The table lists the shear modulus and mean nearest-neighbour distance of 11 crystals that contain magnesium, as calculated with HSE06 in VASP.

| crystal | shear modulus (GPa) | mean nearest-neighbour distance (Å) |
|---|---|---|
| Mg2AlGa3O8 (R-3m) | 90.8 | 1.948 |
| MgGa2O4 (spinel) | 86.0 | 1.978 |
| MgSiP2 (I-42d) | 38.2 | 2.320 |
| MgS (zinc blende) | 21.2 | 2.450 |
| MgS (wurtzite) | 21.0 | 2.448 |
| Mg4Se3S (P-43m) | 18.4 | 2.509 |
| Mg4TeS3 (Cm) | 18.1 | 2.492 |
| MgSe (zinc blende) | 17.6 | 2.574 |
| Mg4Te3S (Cm) | 14.5 | 2.627 |
| MgTe (wurtzite) | 13.2 | 2.795 |
| CaMgInAgSe4 (I-4) | 10.8 | 2.625 |

Among the crystals listed, Mg2AlGa3O8 has the highest shear modulus, at 90.8 GPa, and CaMgInAgSe4 the lowest, at 10.8 GPa. Crystals with a higher shear modulus tend to have a smaller mean nearest-neighbour distance. This tendency is not followed by MgS (zinc blende) and MgS (wurtzite). Although MgS (zinc blende) has the higher shear modulus (21.2 GPa against 21.0 GPa), its mean nearest-neighbour distance is larger (2.450 Å against 2.448 Å).